## Computed elastic constant C11 and elastic constant C12 for a set of crystals of space group P-3m1

The table lists 13 crystals of space group P-3m1 with their elastic constant C11 and elastic constant C12, calculated with PBEsol in the unnamed plane-wave code.

| crystal | C11 (GPa) | C12 (GPa) |
|---|---|---|
| Ti2TaC2N | 582.0 | 152 |
| V3MoC2 | 491.3 | 119 |
| Zr3C2 | 328.4 | 98 |
| TiNb2Ru3 | 321.0 | 225 |
| Al3Ni2Ru | 314.2 | 138 |
| HfNb2 | 176.4 | 156 |
| Sr2MnGeO6 | 173.0 | 58 |
| CuPdSn2 | 133.7 | 98 |
| SnSiO4 | 131.0 | 73 |
| SrCa2F6 | 126.4 | 56 |
| AgPtBi2 | 118.0 | 82 |
| SrSn2Sb2 | 54.4 | 58 |
| Rb4VGaF12 | 40.3 | 14 |

The elastic constant C11 of Ti2TaC2N, 582.0 GPa, is the highest elastic constant C11 in the table. At the other end stands Rb4VGaF12 with 40.3 GPa. The elastic constant C12 and the elastic constant C11 tend to increase together. Against the tendency, the elastic constant C11 of HfNb2 is lower than that of V3MoC2 (176.4 GPa against 491.3 GPa), although HfNb2 has the higher elastic constant C12 (156 GPa against 119 GPa). Averaged over the 3 crystals that contain carbon, the elastic constant C11 is 467.2 GPa. Over the remaining crystals it is 158.8 GPa.